### Distance to the site's neighbours and change in volume per atom of silicon-doped crystals that contain phosphorus

This table covers 12 silicon-doped crystals that contain phosphorus. For each crystal it gives distance to the site's neighbours and change in volume per atom. The values come from r2SCAN+rVV10 calculations run in the unnamed code.

```
crystal     crystal structure                      defect  mean distance to neighbours (Å)  change in volume (%)
AlInB2P4                 Amm2  Si-doped, cell of 32 atoms                            2.272                  −0.8
Ga3In4AsP6                 Cm  Si-doped, cell of 28 atoms                            2.480                   0.5
AlBPN                   P-6m2  Si-doped, cell of 36 atoms                            1.704                  −3.8
Ga2AsP                    R3m  Si-doped, cell of 32 atoms                            2.370                  −0.2
AlGa3P4                 P-43m  Si-doped, cell of 32 atoms                            2.278                  −0.8
AlGa5P3N3                P3m1  Si-doped, cell of 36 atoms                            2.404                   3.7
Ga2InP3                 I-4m2  Si-doped, cell of 30 atoms                            2.277                  −2.1
In7As4P3                   R3  Si-doped, cell of 28 atoms                            2.555                   0.5
TaGaCd2P4                Pmm2  Si-doped, cell of 32 atoms                            2.594                  −0.1
BP                        R3m  Si-doped, cell of 50 atoms                            1.920                  −0.6
CdGeP2                  I-42d  Si-doped, cell of 32 atoms                            2.481                   0.5
Ga2In6As7P                 Pm  Si-doped, cell of 32 atoms                            2.401                   0.1
```

The distance to the site's neighbours and the change in volume per atom mostly rise together. Where the distance to the site's neighbours is larger, the change in volume per atom is usually larger too. The tendency does not hold for every pair. For Si-doped TaGaCd2P4, the distance to the site's neighbours is larger than for Si-doped AlGa5P3N3 (2.594 Å and 2.404 Å), but the change in volume per atom is smaller (−0.1 % and 3.7 %). For Si-doped AlGa5P3N3, the change in volume per atom is 3.7 %. No other crystal in the table reaches this value. At the other end, Si-doped AlBPN has the smallest change in volume per atom, −3.8 %.